# Results for crystals of space group R3c that contain oxygen: density, longitudinal speed of sound and lattice parameter c

Here are 6 crystals of space group R3c that contain oxygen. For each one we give the density, longitudinal speed of sound and lattice parameter c, calculated with SevenNet-l3i5 in SevenNet.

```
crystal  density (g/cm³)  longitudinal speed of sound (km/s)    c (Å)
CoNiO3               6.0                                 6.1  13.1849
ScAlO3               4.0                                 8.9  13.3538
PbGeO3               9.2                                 4.8  13.4863
AlInO3               6.0                                 7.0  13.5326
NiSnO3               6.6                                 6.2  14.2121
ZrNiO3               5.6                                 6.6  14.4941
```

The longitudinal speed of sound spans a range from 4.8 km/s for PbGeO3 to 8.9 km/s for ScAlO3. Compare the density with the longitudinal speed of sound. On the whole, a higher density comes with a lower longitudinal speed of sound. Take AlInO3 and ZrNiO3. The density of AlInO3 is higher, 6.0 g/cm³ against 5.6 g/cm³. But its longitudinal speed of sound is higher, 7.0 km/s against 6.6 km/s.